Table of mean nearest-neighbour distance and formation energy for crystals that contain nitrogen

Listed here are 10 crystals that contain nitrogen together with their mean nearest-neighbour distance and formation energy, as calculated in ABINIT at the LDA level. The mean atomic mass column is derived from the formula, not from the calculations.

| crystal | mean nearest-neighbour distance (Å) | mean atomic mass (u) | formation energy (eV/atom) |
|---|---|---|---|
| YSc2N3 (P-3m1) | 2.27 | 36.8 | -2.224 |
| Sc2AlN3 (P-3m1) | 2.13 | 26.5 | -2.062 |
| AlN (wurtzite) | 1.87 | 20.5 | -1.783 |
| BN (P6_3/mmc) | 1.44 | 12.4 | -1.548 |
| Hf2TaC2N (P-3m1) | 2.23 | 96.0 | -1.412 |
| Ti2TaC2N (P-3m1) | 2.13 | 52.5 | -1.328 |
| Al2PN (R3m) | 2.01 | 24.7 | -0.832 |
| Al3As2N (I-4m2) | 2.19 | 40.8 | -0.605 |
| Ga2InAs2N (P3m1) | 2.23 | 69.7 | -0.054 |
| BN (rock salt) | 1.73 | 12.4 | 0.105 |

The mean nearest-neighbour distance shows no obvious dependence on the formation energy across the table. The formation energy ranges from -2.224 eV/atom for YSc2N3 to 0.105 eV/atom for BN (rock salt).